**Maximum zone-centre phonon frequency without LO shift, band gap and lattice parameter a of crystals of space group P6_3mc**

The values in this table are calculated maximum zone-centre phonon frequency without LO shift, band gap and lattice parameter a for 12 crystals of space group P6_3mc, obtained with rVV10 as implemented in the unnamed plane-wave code.

```
crystal  max. phonon at Γ, no LO shift (cm⁻¹)  band gap (eV)   a (Å)
BiTeI                                   146.8          1.031  4.4299
ZnPbSe2                                 218.4          0.555  4.1172
In2SeS                                  256.3          0.233  4.0272
BiTeF                                   202.1          0.884  4.2214
SnS2                                    329.8          0.848  3.7395
GaInSe2                                 249.7          0.000  3.9737
WSe2                                    290.5          0.964  3.3558
BiTeCl                                  186.1          0.990  4.3305
BiTeBr                                  157.1          0.927  4.3584
MoTe2                                   273.4          0.730  3.6054
GaInS2                                  308.1          0.558  3.7891
ZnPbTe2                                 176.9          0.415  4.4002
```

The maximum zone-centre phonon frequency without LO shift and the lattice parameter a tend to move in opposite directions: a higher maximum zone-centre phonon frequency without LO shift usually goes with a smaller lattice parameter a. Compare SnS2 and WSe2: the maximum zone-centre phonon frequency without LO shift is 329.8 cm⁻¹ for SnS2 and 290.5 cm⁻¹ for WSe2, while the lattice parameter a is 3.7395 Å and 3.3558 Å. So the crystal with the higher maximum zone-centre phonon frequency without LO shift here has the larger lattice parameter a. Averaged over the 4 crystals that contain bismuth, the maximum zone-centre phonon frequency without LO shift is 173.0 cm⁻¹. For the rest it is 262.9 cm⁻¹. SnS2 has the highest maximum zone-centre phonon frequency without LO shift, 329.8 cm⁻¹, while BiTeI has the lowest, 146.8 cm⁻¹.